The following 14 crystals of space group R3m are listed with their elastic constant C33 and longitudinal speed of sound, as calculated with SevenNet-l3i5 in the program SevenNet 0.13.0. Mean atomic masses are given for reference. They follow from the chemical formulas and are not results of the calculations.

| crystal | C33 (GPa) | mean atomic mass (u) | longitudinal speed of sound (km/s) |
|---|---|---|---|
| Zn3Cu2O5 | 160 | 40.32 | 5.2 |
| Al2Cu2Ag | 183 | 57.79 | 4.9 |
| Si3Ge7 | 118 | 59.27 | 5.2 |
| TiNbPb2O6 | 176 | 65.12 | 4.8 |
| Zn4CdTe4Se | 78 | 96.33 | 3.5 |
| TiVSiC | 355 | 34.73 | 7.8 |
| HfVSiC | 313 | 67.38 | 6.0 |
| Sc2ZnO4 | 223 | 31.33 | 7.4 |
| Zr2Hf3C4N | 412 | 78.00 | 6.5 |
| AlNiAg | 202 | 64.52 | 4.7 |
| CoNiRu2Si8 | 249 | 45.37 | 6.0 |
| ZrSnO3 | 133 | 51.59 | 5.4 |
| Y2ScAl2N5 | 285 | 34.68 | 7.0 |
| ZrHf2SnS8 | 57 | 68.62 | 4.2 |

The highest longitudinal speed of sound in the table belongs to TiVSiC (7.8 km/s), the lowest to Zn4CdTe4Se (3.5 km/s). Crystals with a higher elastic constant C33 tend to have a higher longitudinal speed of sound as well. The trend does not hold everywhere. Compared with ZrSnO3, AlNiAg has a higher elastic constant C33 (202 GPa against 133 GPa), but its longitudinal speed of sound is lower (4.7 km/s against 5.4 km/s). HfVSiC is another exception: it has the higher elastic constant C33 (313 GPa against 223 GPa for Sc2ZnO4), yet its longitudinal speed of sound is lower, at 6.0 km/s compared with 7.4 km/s.